### Maximum gap near the Fermi level and outward shift of the neighbours of point defects in crystals that contain molybdenum

We used VASP with PBE to calculate the maximum gap near the Fermi level and outward shift of the neighbours of 12 point defects in crystals that contain molybdenum. The table shows the values.

```
crystal     crystal structure                                             defect  max. gap near the Fermi level (eV)  mean outward shift of neighbours (Å)
MoSBr                   F-43m                Br-on-Mo antisite, cell of 24 atoms                               0.437                                  0.53
Sr2MgMoO6                I4/m                Sr-on-Mg antisite, cell of 40 atoms                               2.151                                  0.17
MgMo2P2O10                 P1         Mo vacancy (site 2 of 2), cell of 29 atoms                               1.398                                  0.17
SrHfMoO6                F-43m                       Sr vacancy, cell of 35 atoms                               1.506                                  0.09
Mo3Se2S4                    –          S-on-Se antisite, sheet, cell of 36 atoms                               1.582                                 -0.01
WMoO6                    P4mm                 Mo-on-W antisite, cell of 32 atoms                               0.259                                 -0.01
Cr2MoSi6                 C222                Cr-on-Mo antisite, cell of 36 atoms                               0.227                                 -0.04
Li6MoGeO8                  P2  Mo-on-Li antisite (site 5 of 6), cell of 32 atoms                               0.688                                 -0.06
ZrHf2MoO8                Amm2          O vacancy (site 2 of 6), cell of 23 atoms                               1.305                                 -0.11
Li2ZrMoO6                  R3                Mo-on-Zr antisite, cell of 40 atoms                               2.143                                 -0.13
KAlMo2O8                P-3m1                       Mo vacancy, cell of 35 atoms                               0.887                                 -0.50
MgMoH2O5                  P-1                       Mo vacancy, cell of 35 atoms                               2.254                                 -0.69
```

We find no clear link between the maximum gap near the Fermi level and the outward shift of the neighbours here. At 2.254 eV, the maximum gap near the Fermi level of the Mo vacancy in MgMoH2O5 is the largest in the set. The maximum gap near the Fermi level of the Cr-on-Mo antisite in Cr2MoSi6 is the smallest, at 0.227 eV. For the 3 crystals that contain magnesium, the mean maximum gap near the Fermi level is 1.934 eV, against 1.004 eV for the rest.